Every value in the table below is a calculated one: the unnamed code was used with PBEsol to obtain the distance to the site's neighbours and change in volume per atom of 19 iridium-doped crystals.

```
crystal    crystal structure                      defect  mean distance to neighbours (Å)  change in volume (%)
SiO2                  P3_221  Ir-doped, cell of 27 atoms                           1.8894                   3.4
TaCo2            cubic Laves  Ir-doped, cell of 24 atoms                           2.4302                   1.8
MnAlCo2              Heusler  Ir-doped, cell of 32 atoms                           2.5080                   1.5
TiAlCo2              Heusler  Ir-doped, cell of 32 atoms                           2.5554                   1.4
Si3N4                 P6_3/m  Ir-doped, cell of 42 atoms                           1.9652                   1.2
NiSi                   P2_13  Ir-doped, cell of 32 atoms                           2.4611                   1.2
RuSi                   P2_13  Ir-doped, cell of 32 atoms                           2.6982                   0.3
LaCd2Ru2B             P4/mmm  Ir-doped, cell of 24 atoms                           2.1323                   0.1
TiPt3             Cu3Au type  Ir-doped, cell of 32 atoms                           2.7382                  −0.3
AlAs             zinc blende  Ir-doped, cell of 54 atoms                           2.3874                  −0.3
PdPtSiGe                  Pm  Ir-doped, cell of 32 atoms                           2.6757                  −0.4
BaSi2                   Pnma  Ir-doped, cell of 24 atoms                           2.4499                  −0.5
Au                       fcc  Ir-doped, cell of 27 atoms                           2.8590                  −0.7
Ag                       fcc  Ir-doped, cell of 27 atoms                           2.8373                  −0.8
Ti                       hcp  Ir-doped, cell of 36 atoms                           2.8321                  −0.9
LiNbO3                   R3c  Ir-doped, cell of 40 atoms                           1.9555                  −1.0
Cu2ZnSnS4                I-4  Ir-doped, cell of 32 atoms                           2.2642                  −2.2
MoO3                  P2_1/c  Ir-doped, cell of 32 atoms                           1.8654                  −2.8
CdAs2                 I4_122  Ir-doped, cell of 24 atoms                           2.4105                  −2.9
```

The change in volume per atom ranges from −2.9 % for Ir-doped CdAs2 up to 3.4 % for Ir-doped SiO2. The distance to the site's neighbours and the change in volume per atom seem to vary independently in this set of crystals, with no clear pattern linking them. Ir-doped AlAs and Ir-doped CdAs2 have nearly the same distance to the site's neighbours, 2.3874 Å and 2.4105 Å, but clearly different values of change in volume per atom: −0.3 % and −2.9 %.